Formation energy, density of states near the Fermi level and mean nearest-neighbour distance for a set of crystals of space group R-3m

For 14 crystals of space group R-3m, the formation energy, density of states near the Fermi level and mean nearest-neighbour distance were calculated with PBEsol, using GPAW, and are given in the following table.

```
crystal     formation energy (eV/atom)  DOS within 0.2 eV of the Fermi level (states/eV per atom)  mean nearest-neighbour distance (Å)
Ca4Li2CdAg                      -0.167                                                        0.9                               3.2278
TaNbP2                          -0.601                                                        0.7                               2.5078
LaNi2Si                         -0.678                                                        0.7                               2.4962
Hg2TeSe                         -0.100                                                        0.5                               2.8980
HfVO4                           -2.739                                                        0.5                               2.0674
PtTe                            -0.353                                                        0.5                               2.5930
ZrTiS4                          -1.222                                                        0.4                               2.4823
AlGaPt                          -0.732                                                        0.4                               2.5440
Li4InAgPb2                      -0.277                                                        0.3                               2.8399
CdAu                            -0.124                                                        0.3                               2.9014
NaZn4Bi2                         0.085                                                        0.3                               2.7676
AlGaAu                          -0.365                                                        0.3                               2.5978
HfTaC2                          -0.877                                                        0.3                               2.2478
BePbS2                          -0.447                                                        0.1                               2.5188
```

Crystals with a higher formation energy tend to have a larger mean nearest-neighbour distance as well. A counterexample is provided by NaZn4Bi2 and Ca4Li2CdAg. The formation energy is 0.085 eV/atom for NaZn4Bi2 and -0.167 eV/atom for Ca4Li2CdAg, so that of NaZn4Bi2 is higher. The mean nearest-neighbour distance is 2.7676 Å for NaZn4Bi2 and 3.2278 Å for Ca4Li2CdAg, so that of NaZn4Bi2 is smaller. Likewise, TaNbP2 has a higher formation energy than AlGaPt, at -0.601 eV/atom compared with -0.732 eV/atom, but the mean nearest-neighbour distance of TaNbP2 (2.5078 Å) is smaller than that of AlGaPt (2.5440 Å). The largest mean nearest-neighbour distance in the table belongs to Ca4Li2CdAg, with 3.2278 Å, and the smallest to HfVO4, with 2.0674 Å.